These 14 crystals that contain nitrogen are listed with their mean nearest-neighbour distance, Fermi velocity and density of states near the Fermi level, which we calculated with rev-vdW-DF2 in CP2K. The formula alone gives the mean atomic mass. It does not depend on the calculations.

\begin{tabular}{lrrrr}
\hline
crystal & mean nearest-neighbour distance (Å) & mean atomic mass (u) & mean Fermi velocity (×10⁵ m/s) & DOS within 0.2 eV of the Fermi level (states/eV per atom) \\
\hline
HfNbCN (P3m1) & 2.2308 & 74.35 & 4.874 & 0.16 \\
CaRuN2 (R3m) & 1.9844 & 42.29 & 2.862 & 0.43 \\
ZrTiCN (R3m) & 2.2070 & 41.28 & 6.518 & 0.31 \\
Ti2PN (R-3m) & 2.2286 & 35.18 & 2.855 & 0.39 \\
NbN (rock salt) & 2.2124 & 53.46 & 8.201 & 0.50 \\
TiAlN2 (R3m) & 1.9292 & 25.72 & 2.382 & 0.48 \\
TiTaCN (R3m) & 2.1580 & 63.71 & 6.649 & 0.33 \\
WN (wurtzite) & 1.9929 & 98.92 & 4.014 & 0.68 \\
TaWN2 (Pmm2) & 2.2046 & 98.20 & 5.098 & 0.40 \\
TiVCN (R3m) & 2.0829 & 31.21 & 4.246 & 0.42 \\
TaNbN2 (P-3m1) & 2.2203 & 75.47 & 4.343 & 0.27 \\
HfTaCN (P3m1) & 2.2200 & 96.36 & 5.230 & 0.19 \\
MgN2 (I4/mmm) & 1.5800 & 17.44 & 3.913 & 0.55 \\
TiN (rock salt) & 2.1185 & 30.94 & 7.047 & 0.42 \\
\hline
\end{tabular}

- Crystals with a higher density of states near the Fermi level tend to have a smaller mean nearest-neighbour distance, though not in every case.
- NbN breaks this: its density of states near the Fermi level is higher than that of TiVCN, 0.50 states/eV per atom against 0.42 states/eV per atom, yet its mean nearest-neighbour distance is larger, 2.2124 Å against 2.0829 Å.
- For the 5 crystals that contain carbon, the mean density of states near the Fermi level comes to 0.28 states/eV per atom. The others average 0.46 states/eV per atom.
- WN has the highest density of states near the Fermi level in the table, 0.68 states/eV per atom, while HfNbCN has the lowest, 0.16 states/eV per atom.

Whether all of these crystals can be made is not something these calculations show. Some exist only on paper so far.